The electron affinity, ionisation energy and band gap of 11 films that contain arsenic were calculated with HSE06. The program was VASP. The results are in the table. The structures used here come from an earlier relaxation with r2SCAN.

```
crystal           crystal structure                     film  electron affinity (eV)  ionisation energy (eV)  band gap (eV)
ScAsO4(110)                I4_1/amd                    4.8 Å                    3.84                    9.05           5.21
GaAlAs2(11-20)                  R3m                    4.0 Å                    3.42                    5.90           2.48
GaInAs2(11-20)                 P3m1                    4.1 Å                    3.42                    5.85           2.43
AlAs(110)                         –  14 Å, As at the surface                    4.25                    5.79           1.54
In2AsP(11-20)                   R3m                   10.6 Å                    3.88                    5.41           1.53
Al2SbAs(11-20)                 P3m1                    6.3 Å                    4.30                    5.56           1.26
GaAs(001)                      Pa-3                   10.4 Å                    3.91                    5.14           1.23
ZnSnAs2(110)                  I-42d                    8.3 Å                    4.17                    5.24           1.08
Al3Ga2As5(11-20)                R3m                    6.0 Å                    4.74                    5.68           0.94
KSn2AsBr2(11-20)              P-6m2                    6.3 Å                    4.03                    4.68           0.65
Al3BiSbAs(11-20)               P3m1                    6.4 Å                    4.62                    5.26           0.64
```

ScAsO4(110) has the largest band gap in the table, 5.21 eV. The smallest band gap belongs to Al3BiSbAs(11-20), with 0.64 eV. The band gap and the ionisation energy mostly rise together. A crystal with a larger band gap usually has a higher ionisation energy. The trend has exceptions. One is In2AsP(11-20). Its band gap is 1.53 eV, above the 0.94 eV of Al3Ga2As5(11-20). But its ionisation energy, 5.41 eV, is lower than the 5.68 eV of Al3Ga2As5(11-20). Another exception is GaAs(001) compared with Al3BiSbAs(11-20). Its band gap is larger: 1.23 eV, while Al3BiSbAs(11-20) has 0.64 eV. Still, its ionisation energy of 5.14 eV is lower than the 5.26 eV of Al3BiSbAs(11-20).